### A table of lattice parameter a, band gap and density for crystals with the zinc-blende structure

VASP 6.6.1 calculations at the PBE level supplied the lattice parameter a, band gap and density of the 6 crystals with the zinc-blende structure collected here. One column stands apart: the mean atomic mass follows from the composition, not from the calculations.

| crystal | a (Å) | band gap (eV) | density (g/cm³) | mean atomic mass (u) |
|---|---|---|---|---|
| ScP | 5.9326 | 1.62 | 2.4 | 38.0 |
| ScN | 4.8949 | 2.42 | 3.3 | 29.5 |
| ScAs | 6.1208 | 1.57 | 3.5 | 59.9 |
| AgBr | 6.3091 | 1.13 | 5.0 | 93.9 |
| RuSi | 5.3152 | 0.29 | 5.7 | 64.6 |
| AgSe | 5.9653 | 0.00 | 5.8 | 93.4 |

In most rows, density and band gap pull in opposite directions: a higher density usually comes with a smaller band gap. One pair that goes against it is ScN and ScP. Although ScN has the higher density, 3.3 g/cm³ compared with 2.4 g/cm³, its band gap of 2.42 eV is larger than the 1.62 eV of ScP. The 3 crystals that contain scandium have a mean band gap of 1.87 eV, against 0.47 eV for the rest. The largest band gap in the table belongs to ScN, at 2.42 eV, and the smallest band gap to AgSe, at 0.00 eV. Down a group, the band gap declines at each step in this series: ScN 2.42 eV, ScP 1.62 eV, ScAs 1.57 eV.